**Calculated degree of spin polarisation near the Fermi level and net spin moment per atom for crystals of space group P-4m2**

The following degree of spin polarisation near the Fermi level and net spin moment per atom values were obtained from GPAW calculations with PBEsol. The set comprised 11 crystals of space group P-4m2.

| crystal | degree of spin polarisation (%) | net moment per atom (μB) |
|---|---|---|
| TiNbO4 | 84.2 | 0.2 |
| Co4Ni3W | 69.0 | 0.7 |
| Ca2ScMnBi4 | 56.9 | 0.5 |
| CeIn3Hg2Rh | 53.6 | 0.1 |
| RbVCuN2 | 52.3 | 0.2 |
| Co3Pd3PtW | 51.8 | 0.4 |
| La2MnFeSi2 | 45.1 | 0.3 |
| Mn3Ga2Co3 | 24.8 | 1.3 |
| Zr2FeBiTe2 | 16.8 | 0.4 |
| Fe3C2F | 3.9 | 0.5 |
| TiTaAl3Co3 | 1.3 | 0.1 |

The mean net spin moment per atom was 0.7 μB among the 3 crystals that contain manganese and 0.3 μB among the rest. Across these crystals, the net spin moment per atom gave no useful indication of the degree of spin polarisation near the Fermi level.